# A computational survey of Young's modulus, Poisson's ratio and bulk modulus in crystals of space group Fmm2

The Young's modulus, Poisson's ratio and bulk modulus of 13 crystals of space group Fmm2 were determined by PET-OMat-S calculations in UPET 0.3.1 and are presented below. The mean atomic mass is not a computed quantity but follows directly from the chemical formula.

```
crystal	Young's modulus (GPa)	Poisson's ratio	bulk modulus (GPa)	mean atomic mass (u)
Li2Ga2Te3Se	39.1	0.285	30.32	76.9
Ag12Sn3Sb	48.3	0.391	73.67	110.8
MnCu2SnSe2S2	57.6	0.339	59.81	65.4
In2CdSnAs2P2	69.6	0.274	51.20	84.1
Al2Ga5InSb2P6	95.1	0.254	64.42	59.2
Ga3InAs2N2	107.4	0.291	85.78	62.7
Co2Sn3Pb	114.1	0.277	85.20	113.5
Al2NiCu2Rh3	150.2	0.359	177.01	68.6
Cu3W4	167.9	0.367	210.76	132.3
Co7Pt	235.3	0.263	165.60	76.0
PtIr7	266.7	0.361	321.00	192.6
Mo10Si3Ge3	272.0	0.291	216.47	78.9
W3Si4Ge2	348.1	0.207	197.93	89.9
```

With some exceptions, the crystals with a higher bulk modulus also show a higher Young's modulus. One departure from the trend concerns Ag12Sn3Sb and In2CdSnAs2P2: the bulk modulus of Ag12Sn3Sb is higher (73.67 GPa versus 51.20 GPa), yet its Young's modulus (48.3 GPa) is lower than that of In2CdSnAs2P2 (69.6 GPa). Likewise, PtIr7 does not follow the trend when compared with W3Si4Ge2: its bulk modulus is higher (321.00 GPa against 197.93 GPa), whereas its Young's modulus, at 266.7 GPa, is lower than the 348.1 GPa of W3Si4Ge2. The highest bulk modulus in the table, 321.00 GPa, belongs to PtIr7, and the lowest, 30.32 GPa, to Li2Ga2Te3Se. Crystals that contain tin, 4 in number, show a mean bulk modulus of 67.47 GPa, whereas the others show a mean of 163.25 GPa. The present calculations do not address whether each of these crystals can be prepared, and certain of them are purely hypothetical.